Calculated formation energy and net spin moment per atom for crystals of space group I4/mmm that contain lead

For 8 crystals of space group I4/mmm that contain lead, the formation energy and net spin moment per atom were calculated with PBE using VASP, and the results are given below.

| crystal | formation energy (eV/atom) | net moment per atom (μB) |
|---|---|---|
| CaMn2Pb2 | 0.157 | 1.5 |
| SrMnPb2 | -0.043 | 0.9 |
| BaMnPb2 | -0.063 | 0.9 |
| LaMnPb2 | -0.180 | 1.0 |
| Lu12MnFe2Pb2 | -0.206 | 0.0 |
| Lu12Fe2Pb3 | -0.231 | 0.1 |
| Tl2FePb2O6 | -0.852 | 0.3 |
| CrTl2Pb2O6 | -1.046 | 0.1 |

The net spin moment per atom of CaMn2Pb2, 1.5 μB, is the largest value in the table, and that of Lu12MnFe2Pb2, 0.0 μB, is the smallest. Crystals with a higher formation energy mostly have a larger net spin moment per atom as well. Compared with Tl2FePb2O6, Lu12MnFe2Pb2 has a higher formation energy (-0.206 eV/atom against -0.852 eV/atom) but a smaller net spin moment per atom (0.0 μB against 0.3 μB), which runs against the trend. On average, the net spin moment per atom is 0.1 μB for the 3 crystals that contain iron and 0.9 μB for the rest.